I ran LDA calculations in CP2K 2026.2 for 11 films with (10-10) faces and collected their work function, surface energy, mean nearest-neighbour distance and density of states near the Fermi level in the table below.

| crystal | crystal structure | film | work function (eV) | surface energy (J/m²) | mean nearest-neighbour distance (Å) | DOS within 0.2 eV of the Fermi level (states/eV per atom) |
|---|---|---|---|---|---|---|
| CoSn(10-10) | P6/mmm | 6.0 Å | 4.531 | 1.76 | 2.4857 | 1.045 |
| NiCuSb2(10-10) | P-3m1 | 3.5 Å | 4.942 | 0.80 | 2.5098 | 0.507 |
| RbC8(10-10) | P6/mmm | 17.2 Å | 3.331 | 3.08 | 1.5921 | 0.430 |
| NiSb(10-10) | NiAs type | 10.2 Å | 4.598 | 1.11 | 2.4958 | 0.629 |
| Y(10-10) | hcp | 9.3 Å | 3.558 | 1.18 | 3.3681 | 1.925 |
| Ni3Sn(10-10) | P6_3/mmc | 9.1 Å | 4.653 | 1.69 | 2.4431 | 1.012 |
| ZrN(10-10) | NiAs type | 5.5 Å | 3.658 | 2.51 | 2.1742 | 0.459 |
| NiTe2(10-10) | CdI2 type | 10.0 Å | 4.893 | 0.68 | 2.5048 | 0.562 |
| SiC(10-10) | NiAs type | 12.4 Å | 6.075 | 3.63 | 1.9766 | 0.373 |
| Zr(10-10) | hcp | 11.0 Å | 4.214 | 1.91 | 3.0715 | 1.382 |
| VMoN2(10-10) | P-3m1 | 7.2 Å | 4.976 | 2.74 | 2.0013 | 0.626 |

I see a tendency for the mean nearest-neighbour distance to run against the surface energy: where the surface energy is higher, the mean nearest-neighbour distance is mostly smaller. Not every crystal fits. Compared with NiTe2(10-10), Y(10-10) has a higher surface energy (1.18 J/m² versus 0.68 J/m²) but a larger mean nearest-neighbour distance (3.3681 Å versus 2.5048 Å). The mean nearest-neighbour distance ranges from 1.5921 Å for RbC8(10-10) to 3.3681 Å for Y(10-10).